## Minimum optical phonon frequency, maximum zone-centre phonon frequency without LO shift and mean nearest-neighbour distance across crystals that contain indium

9 crystals that contain indium listed. Their minimum optical phonon frequency, maximum zone-centre phonon frequency without LO shift and mean nearest-neighbour distance were calculated with MACE-MPA-0, run in MACE.

| crystal | structure | min. optical phonon at Γ (cm⁻¹) | max. phonon at Γ, no LO shift (cm⁻¹) | mean nearest-neighbour distance (Å) |
|---|---|---|---|---|
| Mn2AlInCo4 | R-3m | 124 | 346 | 2.44 |
| Al2GaInO6 | P-3m1 | 94 | 704 | 1.93 |
| Al2In3P5 | Imm2 | 63 | 414 | 2.45 |
| LiMg2Sc3In2 | P-4m2 | 63 | 287 | 3.03 |
| GaIn3P4 | Cm | 58 | 331 | 2.49 |
| In4Ni3Cu3Ag2 | P3m1 | 14 | 198 | 2.62 |
| GdInCuO4 | I4mm | -73 | 559 | 2.11 |
| In2GeTe2S2 | I-4m2 | -131 | 205 | 2.68 |
| InGeB4 | Pmmm | -249 | 542 | 2.07 |

As mean nearest-neighbour distance goes up, maximum zone-centre phonon frequency without LO shift mostly goes down. A few rows do not fit. LiMg2Sc3In2 is an exception with respect to In4Ni3Cu3Ag2. Its mean nearest-neighbour distance is larger (3.03 Å against 2.62 Å), but its maximum zone-centre phonon frequency without LO shift is higher (287 cm⁻¹ against 198 cm⁻¹). Largest value of mean nearest-neighbour distance is for LiMg2Sc3In2 (3.03 Å). Smallest is for Al2GaInO6 (1.93 Å).

The table lists some phonon frequencies as negative. These are imaginary frequencies. They show that this form of the structure is not stable.